This table gives calculated volume per atom, bulk modulus and Fermi velocity for 9 crystals that contain rhodium. The calculations used PBEsol and were run in CP2K.

| crystal | structure | volume per atom (Å³) | bulk modulus (GPa) | mean Fermi velocity (×10⁵ m/s) |
|---|---|---|---|---|
| RhSn2 | fluorite | 22.4 | 100 | 7.381 |
| RhTe | rock salt | 20.5 | 128 | 6.591 |
| RhTe | NiAs type | 20.3 | 134 | 5.536 |
| Rh2Sb | antifluorite | 18.3 | 173 | 6.934 |
| Rh2As | antifluorite | 15.4 | 216 | 7.964 |
| MgRh | CsCl type | 15.2 | 122 | 5.368 |
| RhRu3 | P-6m2 | 13.6 | 334 | 5.466 |
| MnRh | CsCl type | 13.4 | 212 | 4.069 |
| Al2RhRu | P4/mmm | 13.3 | 212 | 5.521 |

There is a clear tendency here. Where the volume per atom is larger, the Fermi velocity is usually higher too. RhTe (rock salt) and Rh2As run the other way. The volume per atom of RhTe (rock salt), at 20.5 Å³, is larger than the 15.4 Å³ of Rh2As, yet the Fermi velocity of RhTe (rock salt) is lower, at 6.591 ×10⁵ m/s against 7.964 ×10⁵ m/s. By Fermi velocity, Rh2As comes out on top with 7.964 ×10⁵ m/s and MnRh at the bottom with 4.069 ×10⁵ m/s.